The mean nearest-neighbour distance, work function and surface energy reported here for 12 films with (010) faces are calculated values. I obtained them with PBE, as implemented in VASP, and list them in the table.

```
crystal,crystal structure,film,mean nearest-neighbour distance (Å),work function (eV),surface energy (J/m²)
Hg(010),bcc,8.5 Å,3.3649,3.91,0.097
CdAg2Sn(010),P2_1/m,7.2 Å,2.9621,4.32,0.466
CrSb2(010),Pnnm,6.9 Å,2.7608,4.67,0.744
AlAu(010),P2_1/m,8.7 Å,2.5649,4.19,1.006
Ta3WO8(010),Cmmm,7.1 Å,1.9654,5.00,1.115
NiGe(010),Pnma,3.5 Å,2.3879,4.85,1.157
Pd5PtSi3(010),Amm2,11.2 Å,2.4269,4.68,1.377
NiPtGe2(010),Pmc2_1,12.1 Å,2.4224,4.70,1.542
Al2CoPt2(010),Imm2,3.7 Å,2.4168,4.56,1.575
W3Si5Ge(010),Fmm2,13.8 Å,2.5564,4.36,2.318
Ta2WMo2(010),Cm,6.8 Å,2.7052,4.67,2.879
W2Mo(010),Fmmm,4.5 Å,2.5976,4.51,2.956
```

The calculated work function is smallest for Hg(010), with 3.91 eV, and largest for Ta3WO8(010), with 5.00 eV. The work function and the mean nearest-neighbour distance broadly run against each other in this table. A larger work function usually comes with a smaller mean nearest-neighbour distance. This does not hold for CrSb2(010) and W3Si5Ge(010). Although CrSb2(010) has the larger work function (4.67 eV against 4.36 eV), its mean nearest-neighbour distance (2.7608 Å) is larger than that of W3Si5Ge(010) (2.5564 Å).